### Crystals that contain osmium compared by mean nearest-neighbour distance and density

This table gives the mean nearest-neighbour distance and density of 9 crystals that contain osmium. The figures were calculated, using CHGNet 0.3.0 within the chgnet package. Unlike the other columns, the mean atomic mass is fixed by the formula and was not computed.

<table>
<tr><th>crystal</th><th>structure</th><th>mean nearest-neighbour distance (Å)</th><th>mean atomic mass (u)</th><th>density (g/cm³)</th></tr>
<tr><td>MgZrOs2C4</td><td>P4mm</td><td>1.7784</td><td>68</td><td>9.24</td></tr>
<tr><td>Na2VOsO6</td><td>R-3</td><td>2.0034</td><td>38</td><td>5.79</td></tr>
<tr><td>Na2NbOsO6</td><td>R-3</td><td>2.0553</td><td>43</td><td>5.92</td></tr>
<tr><td>Na2TaOsO6</td><td>R-3</td><td>2.0568</td><td>51</td><td>7.19</td></tr>
<tr><td>LuOs3B2</td><td>P6/mmm</td><td>2.3392</td><td>128</td><td>15.96</td></tr>
<tr><td>OsSi</td><td>P2_13</td><td>2.4150</td><td>109</td><td>13.41</td></tr>
<tr><td>OsSbSe</td><td>P2_1/c</td><td>2.5282</td><td>130</td><td>10.58</td></tr>
<tr><td>TiOs</td><td>CsCl type</td><td>2.6824</td><td>119</td><td>13.31</td></tr>
<tr><td>EuOs4Sb12</td><td>Im-3</td><td>2.7059</td><td>140</td><td>9.37</td></tr>
</table>

Of the crystals listed, LuOs3B2 has the highest density (15.96 g/cm³) and Na2VOsO6 the lowest (5.79 g/cm³). As a general trend, a crystal with a higher mean atomic mass tends to have a higher density too. The trend does not hold for EuOs4Sb12 and OsSi. Although the mean atomic mass of EuOs4Sb12 is higher (140 u against 109 u), its density of 9.37 g/cm³ is lower than the 13.41 g/cm³ of OsSi. It may seem odd that EuOs4Sb12, with the heavier atoms, is less dense than OsSi. The explanation is simply that its atoms take up more room (24.751 Å³ against 13.520 Å³), and density is mean atomic mass over volume per atom. Compare LuOs3B2 and OsSbSe: their mean atomic masses are almost equal, at 128 u and 130 u, whereas their densities differ markedly, at 15.96 g/cm³ and 10.58 g/cm³.